For 12 crystals of three elements, I computed the formation energy and bulk modulus with SevenNet at the SevenNet-l3i5+D3(BJ) level, and the results are collected in the following table.

```
crystal    structure  formation energy (eV/atom)  bulk modulus (GPa)
ZrHfO4        P2_1/c                       -3.46                 210
Na3ZrF8         Cmcm                       -2.99                  30
Na3Ag2Cl5       C2/m                       -1.37                  35
MgCdS2         I-42d                       -1.09                  58
GdScO3          Pnma                       -3.62                 164
GeCO4          F-43m                       -0.99                 162
ScInN2        P4/mmm                       -0.94                 189
ScAl5N6           R3                       -1.56                 184
YSc5N6          P2/m                       -2.05                 198
Ge2SnO6           C2                       -1.57                  32
Zn2Al2Se5      P-3m1                       -0.66                  38
Ca4PdS6         R-3c                       -1.65                  58
```

- At -0.66 eV/atom, the formation energy of Zn2Al2Se5 is the highest in the set. The lowest formation energy belongs to GdScO3, with -3.62 eV/atom.
- I find no clear connection between the bulk modulus and the formation energy of these crystals.
- A similar bulk modulus need not mean a similar formation energy. GdScO3 and GeCO4 have bulk moduli of 164 GPa and 162 GPa, but formation energies of -3.62 eV/atom and -0.99 eV/atom.